The mean nearest-neighbour distance, longitudinal speed of sound and Debye temperature of 8 crystals that contain magnesium were calculated with SevenNet-0+D3(BJ) in SevenNet 0.13.0, and the results are collected in the following table. Unlike the other columns, the mean atomic mass needs no calculation of this kind, since it follows from the formula.

```
crystal	mean atomic mass (u)	mean nearest-neighbour distance (Å)	longitudinal speed of sound (km/s)	elastic Debye temperature (K)
MgGeO3 (R32)	29.0	1.94	7.7	665.2
MgZnGeO4 (Cm)	32.3	1.82	5.5	362.7
Mg2HfSiO6 (R3)	35.1	1.89	6.9	593.8
MgZnCdO3 (Cm)	41.7	2.02	5.5	343.8
MgCdGeSnO6 (R3)	42.4	1.99	6.1	454.6
Mg2HgSeS2 (Imm2)	65.4	2.49	4.0	211.9
Mg2GaAgSe4 (I-42m)	67.8	2.49	3.9	202.1
MgHgTe2 (P3m1)	120.0	2.79	3.0	127.1
```

The longitudinal speed of sound ranges from 3.0 km/s for MgHgTe2 up to 7.7 km/s for MgGeO3. If we order the crystals by Debye temperature, the longitudinal speed of sound mostly increases along the list, so a higher Debye temperature tends to come with a higher longitudinal speed of sound. Averaging the longitudinal speed of sound over the 5 crystals that contain oxygen gives 6.3 km/s, compared with 3.6 km/s for the rest.

We should add that calculations like these do not establish that all of the crystals can be made. Some of them exist only on paper.